Results: maximum shift of a host atom and outward shift of the neighbours of point defects in crystals that contain iron

The table below lists the maximum shift of a host atom and outward shift of the neighbours of 12 point defects in crystals that contain iron, all calculated with EAM in LAMMPS.

```
crystal    crystal structure                                                       defect  max. shift of a host atom (Å)  mean outward shift of neighbours (Å)
FeCo8Ni3               P-31m            Co-on-Ni antisite (site 2 of 2), cell of 36 atoms                          0.002                                  0.00
Fe7Co                  Im-3m                          Fe-on-Co antisite, cell of 32 atoms                          0.002                                  0.00
Fe2Co3Ni3               P4mm  Ni-on-Fe antisite (next to 4 Co and 8 Ni), cell of 32 atoms                          0.003                                  0.00
FeNi4                   I4/m                          Fe-on-Ni antisite, cell of 30 atoms                          0.008                                  0.00
FeNi                  P4/mmm                                 Fe vacancy, cell of 31 atoms                          0.019                                 -0.02
FeNi6Pt               P4/mmm         Ni vacancy (next to 4 Fe and 8 Ni), cell of 31 atoms                          0.041                                 -0.03
Fe6NiPt                Fm-3m                                 Pt vacancy, cell of 31 atoms                          0.041                                 -0.04
FeCoNi6               P4/mmm   Ni vacancy (next to 2 Co, 2 Fe and 8 Ni), cell of 31 atoms                          0.045                                 -0.03
Fe4Co3Pd               Im-3m                                 Co vacancy, cell of 31 atoms                          0.058                                 -0.06
ZrFe2            cubic Laves                          Fe-on-Zr antisite, cell of 24 atoms                          0.068                                 -0.03
FeCo               CsCl type                                 Fe vacancy, cell of 31 atoms                          0.101                                 -0.10
Fe2Ni3Pt3               Pmm2                   Fe vacancy (site 2 of 2), cell of 31 atoms                          0.223                                 -0.04
```

The maximum shift of a host atom and the outward shift of the neighbours run roughly against each other in this table, in that a larger maximum shift of a host atom usually comes with a smaller outward shift of the neighbours. Comparing the Fe-on-Zr antisite in ZrFe2 and the Pt vacancy in Fe6NiPt shows an exception. The maximum shift of a host atom is larger for the Fe-on-Zr antisite in ZrFe2 (0.068 Å) than for the Pt vacancy in Fe6NiPt (0.041 Å). The outward shift of the neighbours, however, is larger for the Fe-on-Zr antisite in ZrFe2 (-0.03 Å) than for the Pt vacancy in Fe6NiPt (-0.04 Å).